### Values of ionisation energy and mean nearest-neighbour distance for films that contain oxygen

This table gives calculated ionisation energy and mean nearest-neighbour distance for 12 films that contain oxygen. The calculations used PBEsol and were run in GPAW.

| crystal | crystal structure | film | ionisation energy (eV) | mean nearest-neighbour distance (Å) |
|---|---|---|---|---|
| BaZnSO(100) | Cmcm | 5.9 Å | 4.625 | 2.208 |
| LuYO3(11-20) | P6_3/mmc | 7.3 Å | 4.465 | 2.112 |
| Cd2SnO4(010) | – | 10 Å, Cd at the surface | 5.956 | 2.095 |
| ScInO3(11-20) | R3c | 5.4 Å | 6.559 | 2.027 |
| La2MgTiO6(010) | P2_1/c | 8.4 Å | 5.894 | 2.020 |
| ZrHfO4(110) | I4_1/a | 7.1 Å | 5.836 | 2.008 |
| MgSn2O5(001) | Cmcm | 5.1 Å | 5.925 | 1.958 |
| TiO2(10-11) | P3_221 | 3.9 Å | 7.478 | 1.868 |
| HfGeO4(001) | I4_1/a | 10.5 Å | 7.578 | 1.844 |
| TiSiO4(100) | Cmmm | 15.6 Å | 7.533 | 1.799 |
| Ge2N2O(010) | Cmc2_1 | 11.6 Å | 6.668 | 1.792 |
| Sc2Si2O7(110) | C2/m | 10.2 Å | 7.259 | 1.718 |

Values of the mean nearest-neighbour distance extend from 2.208 Å in the case of BaZnSO(100) to 1.718 Å in the case of Sc2Si2O7(110). There is a general tendency for the mean nearest-neighbour distance to be smaller when the ionisation energy is higher. The tendency does not hold for Cd2SnO4(010) and ZrHfO4(110): Cd2SnO4(010) has the higher ionisation energy of the two, 5.956 eV against 5.836 eV, but its mean nearest-neighbour distance, 2.095 Å, is larger than that of ZrHfO4(110), 2.008 Å.